**Outward shift of the neighbours and maximum shift of a host atom of point defects in crystals that contain ruthenium**

Below are outward shift of the neighbours and maximum shift of a host atom for 6 point defects in crystals that contain ruthenium. All numbers come from GFN1-xTB calculations run in tblite 0.8.0.

| crystal | crystal structure | defect | mean outward shift of neighbours (Å) | max. shift of a host atom (Å) |
|---|---|---|---|---|
| RuO2 | Pa-3 | Ru vacancy, cell of 23 atoms | 0.5 | 0.482 |
| TiRu3O8 | R-3 | O vacancy (next to 2 Ru and 1 Ti), cell of 23 atoms | 0.1 | 0.250 |
| Ru | hcp | Ru vacancy, cell of 35 atoms | 0.0 | 0.030 |
| Nb7Ru | I4/mmm | Nb vacancy (site 1 of 3), cell of 31 atoms | -0.1 | 0.089 |
| IrRu3O8 | C2/m | O vacancy (site 3 of 3), cell of 23 atoms | -0.1 | 0.123 |
| Ru3PbO8 | Cmmm | O vacancy (next to 1 O, 1 Pb and 2 Ru), cell of 23 atoms | -0.3 | 0.817 |

The maximum shift of a host atom and the outward shift of the neighbours do not follow each other in any clear way here. At 0.5 Å, the outward shift of the neighbours of the Ru vacancy in RuO2 is the largest in the set, while the O vacancy in Ru3PbO8 sits at the bottom with -0.3 Å.